Effective electron mass, volume per atom and band gap of crystals that contain oxygen

This section reports the effective electron mass, volume per atom and band gap of 7 crystals that contain oxygen. The values were computed at the r2SCAN level using VASP. Mean atomic masses are taken from the formula of each crystal.

```
crystal     structure  electron mass (mₑ)  volume per atom (Å³)  mean atomic mass (u)  band gap (eV)
Sr2ZrSnO6        I4/m                0.53                13.648                 48.12            4.8
BaSrHf2O6       I-42m                0.60                14.034                 67.79            4.4
LuScAlInO6         R3                0.44                11.533                 45.77            4.2
Sr3HfSn2O9       Cmmm                0.32                13.578                 54.85            3.4
CdAs2O6         P-31m                0.28                11.134                 39.81            3.0
Ca4SnPbO8        P2/m                0.45                13.515                 43.87            2.5
NaSbO3           Cmcm                0.44                11.403                 38.55            1.6
```

The effective electron mass ranges from 0.28 mₑ for CdAs2O6 to 0.60 mₑ for BaSrHf2O6. In general, the effective electron mass rises with the volume per atom, though not in every case. The tendency does not hold for Sr3HfSn2O9 and LuScAlInO6. Of the two, Sr3HfSn2O9 has the larger volume per atom, at 13.578 Å³ compared with 11.533 Å³. Its effective electron mass, however, is smaller: 0.32 mₑ compared with 0.44 mₑ.